The table below lists the volumes per atom of 10 crystals that contain titanium, calculated with PET-OMAD-S in UPET 0.3.1. The mean atomic mass needs no calculation, since the formula alone fixes it.

<table>
<tr><th>crystal</th><th>structure</th><th>mean atomic mass (u)</th><th>volume per atom (Å³)</th></tr>
<tr><td>TiVC2</td><td>P4/mmm</td><td>31</td><td>9.27</td></tr>
<tr><td>Hf2TiC2N</td><td>P3m1</td><td>74</td><td>11.24</td></tr>
<tr><td>Ti4AlCu3</td><td>I4/mmm</td><td>51</td><td>14.16</td></tr>
<tr><td>ZrTi2VSi4</td><td>Pmmm</td><td>44</td><td>14.59</td></tr>
<tr><td>TiGa</td><td>P4/mmm</td><td>59</td><td>15.11</td></tr>
<tr><td>Ti2PbC</td><td>P6_3/mmc</td><td>79</td><td>15.21</td></tr>
<tr><td>TiTa2W</td><td>C2/m</td><td>148</td><td>16.66</td></tr>
<tr><td>ZrTiSe4</td><td>P-4m2</td><td>76</td><td>22.01</td></tr>
<tr><td>TiNbPb2Se6</td><td>P-3m1</td><td>103</td><td>24.01</td></tr>
<tr><td>Ba2TiNbSe6</td><td>P-3m1</td><td>89</td><td>25.09</td></tr>
</table>

As a rule, the volume per atom and the mean atomic mass go up together here, though not in every case. ZrTi2VSi4 does not fit this tendency. Its volume per atom is larger than that of Hf2TiC2N (14.59 Å³ against 11.24 Å³), yet its mean atomic mass is lower (44 u against 74 u). The volume per atom ranges from 9.27 Å³ for TiVC2 up to 25.09 Å³ for Ba2TiNbSe6.